**Table of ionisation energy, electron affinity and band gap for films that contain nitrogen**

Calculated ionisation energy, electron affinity and band gap (method SCAN, code VASP) are tabulated for 10 films that contain nitrogen. Geometries were taken from a prior relaxation with PBEsol.

| crystal | crystal structure | film | ionisation energy (eV) | electron affinity (eV) | band gap (eV) |
|---|---|---|---|---|---|
| NbNO(100) | I4_1md | 3.9 Å | 7.081 | 4.89 | 2.2 |
| CsCNO(100) | Pnma | 11.7 Å | 6.115 | 1.16 | 5.0 |
| AlN(10-10) | wurtzite | 13.5 Å | 5.879 | 2.74 | 3.1 |
| B2PN(11-20) | P3m1 | 8.6 Å | 4.840 | 3.81 | 1.0 |
| ScAlGaN3(110) | I4mm | 8.6 Å | 4.274 | 2.37 | 1.9 |
| YIn2N3(010) | Immm | 9.6 Å | 4.130 | 3.39 | 0.7 |
| Sc2AlGaN4(110) | P4/mmm | 4.3 Å | 3.807 | 3.10 | 0.7 |
| Sc3AlN4(11-20) | R-3m | 7.8 Å | 3.454 | 2.94 | 0.5 |
| Sc3Al2N5(001) | Immm | 7.6 Å | 3.244 | 2.58 | 0.7 |
| Li3Mg4AgN4(101) | – | 12 Å, Ag at the surface | 3.176 | 2.89 | 0.3 |

Crystals with a higher ionisation energy tend to have a larger band gap as well. NbNO(100) has a higher ionisation energy than CsCNO(100), 7.081 eV against 6.115 eV, but a smaller band gap, 2.2 eV against 5.0 eV. This runs against the trend. NbNO(100) marks the upper end of the ionisation energy range with 7.081 eV, and Li3Mg4AgN4(101) the lower end with 3.176 eV.